**Band gap on the k-point mesh and maximum atomic spin moment computed for a set of crystals of space group R-3m that contain oxygen**

The table lists band gap on the k-point mesh and maximum atomic spin moment for 10 crystals of space group R-3m that contain oxygen, calculated with r2SCAN in VASP. The crystal structures used here had been relaxed beforehand with PBE+U. A gap below 0.1 eV counts as zero. The mean atomic mass in the table comes from the formula of each crystal rather than from the calculations.

| crystal | gap on the k-point mesh (eV) | mean atomic mass (u) | max. spin moment of an atom (μB) |
|---|---|---|---|
| Sr3Mn10O17 | 0.0 | 36.1 | 4.35 |
| Mn4CdO8 | 0.0 | 35.4 | 4.32 |
| VFe2Ni3O8 | 0.6 | 33.3 | 3.92 |
| K2CrPd3O6 | 0.0 | 45.5 | 2.77 |
| K2NiSe2O6 | 3.0 | 35.5 | 1.69 |
| Na2NbNi3O8 | 0.0 | 31.6 | 1.05 |
| CaVCo3O8 | 0.3 | 30.4 | 0.02 |
| SrCa2V2O8 | 3.6 | 30.6 | 0.00 |
| BaSr2V2O8 | 3.8 | 41.7 | 0.00 |
| Li2Co3BiO8 | 0.9 | 37.7 | 0.00 |

On the whole, maximum atomic spin moment and band gap on the k-point mesh move in opposite directions here: where the maximum atomic spin moment is larger, the band gap on the k-point mesh is mostly smaller. The tendency does not hold for VFe2Ni3O8 and Na2NbNi3O8. Although the maximum atomic spin moment of VFe2Ni3O8 is larger (3.92 μB compared with 1.05 μB), its band gap on the k-point mesh of 0.6 eV is larger than the 0.0 eV of Na2NbNi3O8. Likewise, K2NiSe2O6 has the larger maximum atomic spin moment when set against CaVCo3O8, at 1.69 μB versus 0.02 μB, while its band gap on the k-point mesh, at 3.0 eV, is larger than the 0.3 eV of CaVCo3O8.

These results do not tell us whether all of the crystals can be made. Some of them exist only on paper.